Here we look at 6 point defects in crystals that contain thorium. For each of them the table gives the density of states near the Fermi level, maximum atomic spin moment and defect formation energy, calculated with PBEsol in the unnamed code.

| crystal | crystal structure | defect | DOS within 0.4 eV of the Fermi level (states/eV per atom) | max. spin moment of an atom (μB) | defect formation energy (eV) |
|---|---|---|---|---|---|
| Th2Ni17 | P6_3/mmc | Ni-on-Th antisite (18-fold site), cell of 38 atoms | 1.499 | 0.60 | 5.5 |
| ThCr4Al8 | I4/mmm | Al vacancy (12-fold site), cell of 25 atoms | 0.833 | 1.03 | 2.9 |
| ThCr2Si2 | I4/mmm | Th interstitial, cell of 26 atoms | 0.893 | 0.00 | 7.4 |
| ThFe2SiC | Cmcm | Th vacancy, cell of 29 atoms | 0.853 | 0.54 | 5.4 |
| Th2Co17 | R-3m | Th vacancy, cell of 37 atoms | 1.211 | 1.79 | 4.5 |
| ThFe2Si2 | I4/mmm | Si vacancy, cell of 24 atoms | 0.809 | 1.09 | 4.4 |

The defect formation energy and the maximum atomic spin moment tend to move in opposite directions: where the defect formation energy is higher, the maximum atomic spin moment is mostly smaller. The tendency is not without exceptions. Compare the Th vacancy in Th2Co17 with the Al vacancy in ThCr4Al8: the defect formation energy of the Th vacancy in Th2Co17, 4.5 eV, is higher than the 2.9 eV of the Al vacancy in ThCr4Al8, and yet the maximum atomic spin moment of the Th vacancy in Th2Co17, 1.79 μB, is larger than that of the Al vacancy in ThCr4Al8, 1.03 μB. The 3 crystals that contain silicon have a mean maximum atomic spin moment of 0.54 μB, while the others average 1.14 μB.

Here we consider neutral defects only, and the energies assume that atoms are exchanged with the pure elements.